The net spin moment per atom and density of states near the Fermi level of 13 films that contain arsenic were computed at the r2SCAN level with VASP. The table below gives the results. The geometries came from an earlier relaxation with PBEsol.

```
crystal            crystal structure                     film  net moment per atom (μB)  DOS within 0.2 eV of the Fermi level (states/eV per atom)
Mn3Sb2As(10-10)                    –  10 Å, As at the surface                     1.778                                                      0.371
BaFe2AsP(100)                   I4mm                    3.8 Å                     1.004                                                      0.373
SrMn2As2(11-20)                P-3m1                    5.9 Å                     1.468                                                      0.500
MnAs(001)                       Pnma                   11.9 Å                     1.345                                                      0.516
LiMnAs(100)                   P4/nmm                    9.6 Å                     1.058                                                      0.550
Fe2BiAs3(100)                      –  10 Å, Bi at the surface                     0.358                                                      0.570
Ca3Co6Sb2As4(101)                  –  11 Å, Sb at the surface                     0.266                                                      0.573
BaCo2As2(101)                 I4/mmm                    3.7 Å                     0.592                                                      0.645
CsFe2As2(101)                 I4/mmm                    3.6 Å                     0.879                                                      0.646
CaCo2As2(101)                      –  11 Å, As at the surface                     0.266                                                      0.646
SrCo2As2(101)                 I4/mmm                    3.7 Å                     0.544                                                      0.680
Fe2As(100)                    P4/nmm                    8.9 Å                     1.636                                                      0.804
EuRh2As2(100)                 I4/mmm                    4.0 Å                     1.365                                                      1.075
```

For Mn3Sb2As(10-10) the density of states near the Fermi level was 0.371 states/eV per atom and the net spin moment per atom 1.778 μB. For BaFe2AsP(100) the density of states near the Fermi level was close, at 0.373 states/eV per atom, but the net spin moment per atom was 1.004 μB. Across the entries, the density of states near the Fermi level and the net spin moment per atom varied without a clear pattern between them. The 4 crystals that contain cobalt had a mean net spin moment per atom of 0.417 μB. The others had a mean of 1.210 μB.